For 16 crystals of four elements, the table gives the bulk modulus, Debye temperature and density. These are calculated values, obtained with PET-OMAD-S+D3(BJ) in UPET 0.3.1. Unlike the other columns, the mean atomic mass needs no calculation of this kind, since the formula alone fixes it.

| crystal | structure | mean atomic mass (u) | bulk modulus (GPa) | elastic Debye temperature (K) | density (g/cm³) |
|---|---|---|---|---|---|
| Al2GaIn3Sb6 | Cm | 99.9 | 49.5 | 221 | 5.430 |
| Al4GaInN6 | Cm | 31.4 | 187.5 | 667 | 4.665 |
| Al3GaAs2P2 | Pm | 45.3 | 78.7 | 398 | 3.588 |
| In4GeSb2Te | I-42m | 112.9 | 45.9 | 178 | 5.824 |
| InCd2CuSe4 | I-42m | 89.9 | 61.2 | 192 | 5.925 |
| YSc2InN4 | P4mm | 43.7 | 192.1 | 664 | 6.017 |
| Zn2CdHg2Te5 | Imm2 | 128.2 | 49.0 | 158 | 6.957 |
| In6Sb2AsP3 | P31m | 91.7 | 57.8 | 224 | 5.477 |
| Al2GaInSb4 | P1 | 90.7 | 51.8 | 240 | 5.152 |
| Zn6TeSe3S2 | P3m1 | 68.4 | 68.2 | 277 | 5.291 |
| Cd2Hg2Te3S | Pm | 130.1 | 48.7 | 139 | 7.032 |
| NaInW2O8 | P2 | 52.8 | 119.6 | 362 | 7.336 |
| In3SbAsP | Imm2 | 95.4 | 56.6 | 217 | 5.596 |
| TiSiGeN4 | Pm | 29.2 | 108.7 | 511 | 4.104 |
| Ti2Pt2SiGe | P-4m2 | 97.8 | 181.9 | 343 | 9.876 |
| YSc2InN4 | C2/m | 43.7 | 191.0 | 644 | 6.061 |

Crystals with a higher bulk modulus mostly have a higher Debye temperature as well. InCd2CuSe4 and Al2GaInSb4 go against this. Although InCd2CuSe4 has the higher bulk modulus of the two (61.2 GPa and 51.8 GPa), its Debye temperature of 192 K is lower than the 240 K of Al2GaInSb4. Of all the crystals in the table, Al4GaInN6 has the highest Debye temperature, 667 K, and Cd2Hg2Te3S the lowest, 139 K.